Table of calculated defect formation energy and maximum gap near the Fermi level for tellurium vacancies

For 9 tellurium vacancies, the defect formation energy and maximum gap near the Fermi level were calculated with PBE using VASP 6.6.1. The results are collected in the following table.

```
crystal	crystal structure	defect	defect formation energy (eV)	max. gap near the Fermi level (eV)
Bi3SbTe6	–	Te vacancy (site 5 of 6), sheet, cell of 19 atoms	1.3	0.41
GaTe	–	Te vacancy, sheet, cell of 35 atoms	2.5	0.52
Ga7Te10	R32	Te vacancy (site 3 of 5), cell of 33 atoms	1.5	0.57
Sc3BiTe3Se2S	–	Te vacancy (next to 3 Sc), sheet, cell of 19 atoms	2.6	0.58
Zn4Te2SeS	P3m1	Te vacancy (site 2 of 2), cell of 31 atoms	2.6	0.71
MgCd3HgTe5	Imm2	Te vacancy (site 3 of 5), cell of 29 atoms	2.8	0.89
MgCd2Te2Se	P3m1	Te vacancy (next to 4 Cd), cell of 23 atoms	2.4	1.10
CaTe	rock salt	Te vacancy, cell of 31 atoms	4.0	1.36
Cs3TeF	Pm-3m	Te vacancy, cell of 34 atoms	3.8	1.63
```

Crystals with a larger maximum gap near the Fermi level tend to have a higher defect formation energy as well, although the relation is not strict. One departure from the trend concerns the Te vacancy in MgCd2Te2Se and the Te vacancy in Sc3BiTe3Se2S. With a maximum gap near the Fermi level of 1.10 eV, the Te vacancy in MgCd2Te2Se lies above the Te vacancy in Sc3BiTe3Se2S at 0.58 eV, but its defect formation energy, 2.4 eV, is lower than that of the Te vacancy in Sc3BiTe3Se2S, 2.6 eV. With a maximum gap near the Fermi level of 0.57 eV, the Te vacancy in Ga7Te10 is close to the Te vacancy in Sc3BiTe3Se2S (0.58 eV). Their defect formation energies, however, are clearly different: 1.5 eV for the Te vacancy in Ga7Te10 and 2.6 eV for the Te vacancy in Sc3BiTe3Se2S. Only neutral defects are considered, and the energies refer to exchange of atoms with the pure elements.